Using FLEUR and WC, we obtained the effective electron mass and band gap of 8 crystals that contain iodine, listed in the table that follows. All structures were taken from an earlier relaxation with PBE. The mean atomic mass listed alongside is simply derived from each formula.

```
crystal     structure  mean atomic mass (u)  electron mass (mₑ)  band gap (eV)
AgI         rock salt                117.39               0.268           0.60
Mg2AsI            R3m                 62.61               0.146           0.64
Li4PbSe2I2     P4/mmm                 71.86               0.267           0.79
Ca2PI            R-3m                 59.51               0.473           1.62
Na5ICl4        P4/mmm                 38.36               0.373           2.79
Cs4HI2F          Cmmm                100.68               0.598           2.90
Cs2IF          P4/mbm                102.93               0.380           3.15
CsKICl            R3m                 83.59               0.386           3.79
```

Looking at the effective electron mass, the largest value belongs to Cs4HI2F (0.598 mₑ) and the smallest to Mg2AsI (0.146 mₑ). On the whole, the effective electron mass rises with the band gap. Compare Cs2IF and Ca2PI. Cs2IF has the larger band gap, 3.15 eV against 1.62 eV, yet the effective electron mass of Cs2IF, at 0.380 mₑ, is smaller than the 0.473 mₑ of Ca2PI. Of the crystals listed, 3 contain caesium. Their effective electron mass averages 0.455 mₑ, against 0.305 mₑ for the remaining ones.